With WC in GPAW 26.7.0, the Young's modulus and band gap were calculated for 7 crystals with the half-Heusler structure. The results are listed in the table.

| crystal | Young's modulus (GPa) | band gap (eV) |
|---|---|---|
| HfInAu | 149.5 | 0.357 |
| ScNiBi | 150.8 | 0.178 |
| ScNiSb | 180.2 | 0.269 |
| ScNiP | 194.8 | 0.592 |
| ZrNiSn | 199.2 | 0.508 |
| HfNiSn | 209.6 | 0.392 |
| HfNiGe | 224.5 | 0.598 |

On the whole, the band gap is larger in crystals whose Young's modulus is higher. The trend is not without exceptions. Against this tendency, the band gap of HfNiSn (0.392 eV) is smaller than that of ScNiP (0.592 eV), although HfNiSn has a higher Young's modulus (209.6 GPa against 194.8 GPa). Compare HfInAu and ScNiBi. Their Young's modulus is close (149.5 GPa, 150.8 GPa). Their band gap clearly differs (0.357 eV, 0.178 eV). Of all entries, the Young's modulus of HfNiGe is highest (224.5 GPa). That of HfInAu is lowest (149.5 GPa).